**Computed Debye temperature, maximum zone-centre phonon frequency without LO shift and bulk modulus for crystals that contain hafnium**

The table below lists Debye temperature, maximum zone-centre phonon frequency without LO shift and bulk modulus for 14 crystals that contain hafnium, calculated with PET-MAD-S 1.6 in UPET.

| crystal | structure | elastic Debye temperature (K) | max. phonon at Γ, no LO shift (cm⁻¹) | bulk modulus (GPa) |
|---|---|---|---|---|
| HfTa2WC4 | R3m | 477.39 | 660 | 262 |
| Zr3Hf3CN5 | Cm | 571.08 | 667 | 239 |
| Hf2Ti2CN3 | Cm | 602.67 | 636 | 236 |
| Hf2TiC2N | P3m1 | 587.25 | 667 | 234 |
| Hf5C2N3 | R-3m | 490.58 | 605 | 219 |
| Zr2HfTiN4 | C2/m | 583.25 | 548 | 216 |
| ZrHf5N6 | P-62m | 540.13 | 635 | 215 |
| HfMoC | P3m1 | 344.32 | 605 | 211 |
| Zr4HfN5 | R-3m | 567.92 | 492 | 210 |
| HfAlN2F | P-6m2 | 456.85 | 871 | 192 |
| SrHfO3 | cubic perovskite | 516.58 | 588 | 167 |
| HfTiAsC | P3m1 | 411.95 | 558 | 147 |
| HfTiTe4 | Pc | 204.42 | 216 | 63 |
| SrHfCl2 | P-3m1 | 274.11 | 190 | 45 |

In most cases, the crystal with the higher bulk modulus also has the higher Debye temperature. Compare HfTa2WC4 with Zr2HfTiN4: bulk modulus 262 GPa against 216 GPa, so HfTa2WC4 has the higher bulk modulus. Its Debye temperature, 477.39 K, is still lower than the 583.25 K of Zr2HfTiN4. The bulk modulus of HfMoC (211 GPa) is close to that of Zr4HfN5 (210 GPa). Their Debye temperature values, 344.32 K and 567.92 K, are not.